## Gallium vacancies: computed maximum atomic spin moment and gap between filled and empty levels

Listed below are the maximum atomic spin moment and gap between filled and empty levels of 11 gallium vacancies. The values were calculated with GPAW at the PBE level. The geometries used here were obtained from an earlier relaxation with PBEsol.

```
crystal,crystal structure,defect,max. spin moment of an atom (μB),gap between filled and empty levels (eV)
Ga3AsP2,I-4m2,"Ga vacancy (next to 4 P), cell of 29 atoms",0.06,0.00
Al3Ga4As7,R3m,"Ga vacancy (site 4 of 4), cell of 41 atoms",0.10,0.00
Al2Ga5As7,R3m,"Ga vacancy (site 4 of 5), cell of 41 atoms",0.10,0.00
Ga4InP5,R3m,"Ga vacancy (site 3 of 4), cell of 29 atoms",0.11,0.00
GaCuI4,I-4,"Ga vacancy, cell of 29 atoms",0.11,0.00
AlGa5N6,Cm,"Ga vacancy (site 2 of 5), cell of 35 atoms",0.23,0.21
AlGa2InO6,R3,"Ga vacancy (site 2 of 2), cell of 39 atoms",0.24,0.00
AlGa2N3,Cm,"Ga vacancy (site 4 of 4), cell of 23 atoms",0.26,0.00
InGaZnO4,R3m,"Ga vacancy, cell of 27 atoms",0.26,0.00
GaAlN2,Cm,"Ga vacancy (site 2 of 3), cell of 23 atoms",0.26,0.05
Al3GaO6,R3,"Ga vacancy, cell of 39 atoms",0.28,0.00
```

The maximum atomic spin moment and the gap between filled and empty levels of the listed crystals do not appear to be correlated in any clear way. The mean maximum atomic spin moment is 0.09 μB for the 3 members that contain arsenic and 0.22 μB for the remainder of the set. Among the crystals listed, the Ga vacancy in Al3GaO6 exhibits the largest maximum atomic spin moment, at 0.28 μB, while the Ga vacancy in Ga3AsP2 exhibits the smallest, at 0.06 μB.